## Calculated lattice parameter c, density and mean nearest-neighbour distance for crystals of space group C222_1 that contain phosphorus

We have now calculated the lattice parameter c, density and mean nearest-neighbour distance for 6 crystals of space group C222_1 that contain phosphorus, using GFN1-xTB in tblite, and the results are collected in the table.

```
crystal    c (Å)  density (g/cm³)  mean nearest-neighbour distance (Å)
AlGa2P3    5.616            3.248                                 2.41
In3AsP2    6.007            4.929                                 2.59
AlGaInP3   5.705            3.641                                 2.42
Al3AsP2    5.560            2.813                                 2.39
Ga3AsP2    5.685            4.177                                 2.45
AlGa2AsP2  5.642            3.759                                 2.42
```

At the top end of the lattice parameter c column is In3AsP2 (6.007 Å), and at the bottom end is Al3AsP2 (5.560 Å). Where the lattice parameter c is larger, the mean nearest-neighbour distance is usually larger too.

AlGaInP3 and Ga3AsP2 go against this. The lattice parameter c of AlGaInP3 is larger (5.705 Å versus 5.685 Å), but its mean nearest-neighbour distance, 2.42 Å, is smaller than the 2.45 Å of Ga3AsP2. The series Al3AsP2 5.560 Å, Ga3AsP2 5.685 Å, In3AsP2 6.007 Å changes one element down a group, and the lattice parameter c goes up every time.